Mean nearest-neighbour distance and surface energy for a set of films that contain scandium

The following values of the mean nearest-neighbour distance and surface energy refer to 14 films that contain scandium and were obtained from PET-OMAD-S calculations performed with UPET.

| crystal | crystal structure | film | mean nearest-neighbour distance (Å) | surface energy (J/m²) |
|---|---|---|---|---|
| ScAlAs2(11-20) | R-3m | 5.7 Å | 2.578 | 1.2 |
| Sc4AlN5(100) | C2/m | 13.6 Å | 2.086 | 3.4 |
| ScAg2(110) | I4/mmm | 5.0 Å | 2.812 | 1.2 |
| ScAuGe(100) | P4/nmm | 7.1 Å | 2.678 | 0.9 |
| ScAlN2(110) | P4/mmm | 6.4 Å | 2.062 | 1.2 |
| Sc2GeTe3Se(010) | Imm2 | 14.5 Å | 2.715 | 0.3 |
| Sc4InN5(100) | I4/m | 3.6 Å | 2.085 | 1.5 |
| Y2ScInN4(11-20) | R-3m | 5.1 Å | 2.182 | 2.3 |
| ScRuGe(10-10) | P-62m | 17.8 Å | 2.565 | 2.1 |
| LuScPt2Bi2(11-20) | R3m | 9.3 Å | 2.712 | 1.1 |
| La3Sc(100) | Imm2 | 9.0 Å | 3.282 | 0.8 |
| ScOF(010) | P2_1/c | 7.7 Å | 1.995 | 2.0 |
| ScN(110) | rock salt | 7.9 Å | 2.144 | 3.0 |
| YSc2AlN4(010) | C2/m | 8.0 Å | 2.054 | 2.3 |

- For most pairs of crystals in the table, the one with the higher surface energy has the smaller mean nearest-neighbour distance.
- One departure from this pattern concerns Sc4AlN5(100) and ScOF(010). The surface energy of Sc4AlN5(100) is higher (3.4 J/m² against 2.0 J/m²), while its mean nearest-neighbour distance is larger (2.086 Å against 1.995 Å).
- The mean nearest-neighbour distance ranges from 1.995 Å for ScOF(010) to 3.282 Å for La3Sc(100).